Using SevenNet 0.13.0 with SevenNet-l3i5, we calculated the lattice parameter b and lattice parameter a of 8 crystals of space group P1 that contain sulfur, and the results are collected in the table. The mean atomic mass needs no calculation beyond the formula itself.

| crystal | b (Å) | mean atomic mass (u) | a (Å) |
|---|---|---|---|
| Ni4SbAsP2S4 | 5.683 | 51.8 | 5.668 |
| AlAgTeS | 7.201 | 73.6 | 6.976 |
| AlGa3TeSeS2 | 7.146 | 63.4 | 7.146 |
| Zr3HfS8 | 6.224 | 59.1 | 6.115 |
| Hf4SO7 | 5.272 | 71.5 | 5.246 |
| Ca4Zr4S11O | 7.005 | 44.7 | 6.471 |
| ZrGe2S2O4 | 5.848 | 40.5 | 5.057 |
| AlGaIn2S6 | 6.875 | 51.9 | 6.852 |

As a rule, though not always, the entries with a larger lattice parameter a also show a larger lattice parameter b. Ni4SbAsP2S4 and ZrGe2S2O4 run against this tendency: Ni4SbAsP2S4 has the larger lattice parameter a of the two (5.668 Å against 5.057 Å), yet its lattice parameter b is smaller (5.683 Å against 5.848 Å).